I calculated the band gaps of 10 crystals that contain arsenic with PBE+D3(BJ), using ABINIT, and put the results in the table below. All geometries had been relaxed with PBE before I ran these calculations. The mean atomic mass isn't a calculated result. It follows directly from the formula.

| crystal | structure | mean atomic mass (u) | band gap (eV) |
|---|---|---|---|
| Al2AsP | R3m | 40.0 | 1.4 |
| Al6SbAs3P2 | Cm | 47.5 | 1.3 |
| Sr4As2O | I4/mmm | 73.8 | 1.2 |
| Al3Sb2As | Imm2 | 66.6 | 1.0 |
| Al4SbAs2P | Pmm2 | 51.3 | 0.8 |
| GaAlAs2 | P3m1 | 61.6 | 0.7 |
| Ga2AsP | R3m | 61.3 | 0.7 |
| Ca2Mg4Bi3As | Cm | 87.9 | 0.5 |
| In2AsP | R3m | 83.9 | 0.0 |
| In4SbAs2P | Pmm2 | 95.2 | 0.0 |

Crystals with a larger band gap mostly have a lower mean atomic mass, though not in every case. One case that doesn't fit is Sr4As2O compared with Ga2AsP. The band gap of Sr4As2O is 1.2 eV and that of Ga2AsP is 0.7 eV, but the mean atomic mass of Sr4As2O (73.8 u) is higher than the 61.3 u of Ga2AsP. In the series Al2AsP 1.4 eV, Ga2AsP 0.7 eV, In2AsP 0.0 eV, where only one element changes down a group, the band gap decreases each time. I get a mean band gap of 1.0 eV for the 5 crystals that contain aluminium and 0.5 eV for all others. These results don't settle whether each crystal can be made, and some of them are purely hypothetical.